Table 1 gives calculated values of mean nearest-neighbour distance and surface energy for 6 films with (110) faces. The calculations used PBEsol and were run in VASP.

```
crystal       crystal structure    film  mean nearest-neighbour distance (Å)  surface energy (J/m²)
NaCl(110)             rock salt  11.9 Å                                2.738                   0.35
ZnSnAs2(110)              I-42d   6.2 Å                                2.485                   0.67
ZrHfSi2(110)             P4/mmm  10.6 Å                                2.627                   1.18
ZrTaC2(110)              P4/mmm   6.8 Å                                2.217                   1.67
Cu(110)                     fcc   5.0 Å                                2.451                   1.90
AlN(110)            zinc blende   4.6 Å                                1.823                   2.53
```

At 2.738 Å, the mean nearest-neighbour distance of NaCl(110) is the largest in the set. At 1.823 Å, that of AlN(110) is the smallest. In most cases, a larger mean nearest-neighbour distance goes with a lower surface energy. A counterexample is found in ZrHfSi2(110) and ZnSnAs2(110). With 2.627 Å against 2.485 Å, ZrHfSi2(110) has the larger mean nearest-neighbour distance. With 1.18 J/m² against 0.67 J/m², its surface energy is still higher than that of ZnSnAs2(110). A similar mean nearest-neighbour distance does not imply a similar surface energy. ZnSnAs2(110) and Cu(110) have mean nearest-neighbour distances of 2.485 Å and 2.451 Å but surface energies of 0.67 J/m² and 1.90 J/m².